For 10 crystals of space group P3m1 that contain oxygen, the volume per atom and band gap were calculated with AM05 in SIESTA. The values are collected in the following table.

```
crystal    volume per atom (Å³)  band gap (eV)
Si3CO8                   15.483            4.7
Si3GeO8                  18.409            4.6
TiSi3O8                  19.026            4.3
HfSiGe2O8                22.245            2.9
ZnBeO2                    9.291            2.3
MgZn3O4                  11.986            1.4
CdSn3O4                  18.749            0.5
WSiGe2O8                 22.572            0.0
BeNiO2                    8.412            0.0
CdCu3O4                  12.289            0.0
```

HfSiGe2O8 and WSiGe2O8 have nearly the same volume per atom, 22.245 Å³ and 22.572 Å³, but clearly different values of band gap, 2.9 eV and 0.0 eV. The volume per atom and the band gap show no clear relation in this table. The 5 crystals that contain silicon have a mean band gap of 3.3 eV, while the others average 0.8 eV.

As is usual for AM05, the calculated band gaps tend to be smaller than measured values.